**Films with (100) faces compared by minimum direct gap and ionisation energy**

The table below lists the minimum direct gap and ionisation energy of 9 films with (100) faces, all calculated with LDA in SIESTA. The structures themselves come from an earlier relaxation with PBEsol, not with the method used here.

\begin{tabular}{lrrrr}
\hline
crystal & crystal structure & film & minimum direct gap (eV) & ionisation energy (eV) \\
\hline
Si2CN4(100) & Aea2 & 5.5 Å & 3.530 & 6.67 \\
K2PtH4(100) & I4/mmm & 14.2 Å & 2.385 & 4.96 \\
MgSiO3(100) & C2/m & 10.3 Å & 3.045 & 6.76 \\
YAgTe2(100) & P-42\_1m & 13.8 Å & 0.818 & 5.42 \\
Sr2ZrHfO6(100) & I4/m & 11.5 Å & 3.784 & 5.99 \\
Li3Al2GaO6(100) & C2/m & 8.7 Å & 2.396 & 5.38 \\
Al2InSbAs2(100) & Imm2 & 6.3 Å & 0.537 & 5.06 \\
MgCdF4(100) & Cmmm & 3.5 Å & 2.864 & 7.01 \\
Al2GaP3(100) & I-4m2 & 7.7 Å & 1.653 & 5.67 \\
\hline
\end{tabular}

- The ionisation energy ranges from 4.96 eV for K2PtH4(100) up to 7.01 eV for MgCdF4(100).
- Crystals with a higher ionisation energy mostly have a larger minimum direct gap as well, though not in every case.
- One exception is MgCdF4(100) compared with Sr2ZrHfO6(100): the ionisation energy of MgCdF4(100) is higher (7.01 eV against 5.99 eV), but its minimum direct gap is smaller, at 2.864 eV against 3.784 eV.
- Likewise for YAgTe2(100) and K2PtH4(100), the ionisation energy is higher for YAgTe2(100) (5.42 eV, compared with 4.96 eV for K2PtH4(100)), and still the minimum direct gap of YAgTe2(100) is smaller (0.818 eV, compared with 2.385 eV).
- Split the table by whether the crystals contain aluminium: the 3 that do average 5.37 eV in ionisation energy, the others 6.13 eV.